**Calculated values of density of states near the Fermi level, work function, mean nearest-neighbour distance and surface energy across films with (001) faces**

For 10 films with (001) faces, the density of states near the Fermi level, work function, mean nearest-neighbour distance and surface energy were calculated with PBEsol using SIESTA, and the results are collected in the table below.

| crystal | crystal structure | film | DOS within 0.2 eV of the Fermi level (states/eV per atom) | work function (eV) | mean nearest-neighbour distance (Å) | surface energy (J/m²) |
|---|---|---|---|---|---|---|
| Sr2CrO4(001) | I4/mmm | 19.1 Å | 0.4 | 2.201 | 2.0855 | 0.7 |
| Li9Al4(001) | C2/m | 15.5 Å | 0.3 | 2.392 | 2.7033 | 0.9 |
| Nb(001) | bcc | 19.6 Å | 1.3 | 3.108 | 2.7971 | 2.7 |
| Ti(001) | fcc | 4.1 Å | 1.4 | 3.469 | 2.7018 | 1.8 |
| CsO2(001) | I4/mmm | 14.3 Å | 2.3 | 3.920 | 1.8498 | 0.1 |
| RuO2(001) | rutile | 7.7 Å | 0.5 | 4.293 | 1.8877 | 2.1 |
| Cu2Rh(001) | I4/mmm | 10.9 Å | 1.1 | 4.354 | 2.5328 | 2.2 |
| CuAsS(001) | Pnma | 5.5 Å | 0.3 | 4.652 | 2.1791 | 1.0 |
| NiAs2(001) | Pnnm | 7.1 Å | 0.6 | 4.752 | 2.2757 | 1.4 |
| Pt(001) | fcc | 11.7 Å | 1.9 | 5.628 | 2.7426 | 2.5 |

The mean nearest-neighbour distance and the surface energy broadly move together: crystals with a larger mean nearest-neighbour distance mostly show a higher surface energy. For Li9Al4(001) and RuO2(001) the pattern is reversed: Li9Al4(001) has the larger mean nearest-neighbour distance (2.7033 Å vs 1.8877 Å) but the lower surface energy (0.9 J/m² vs 2.1 J/m²).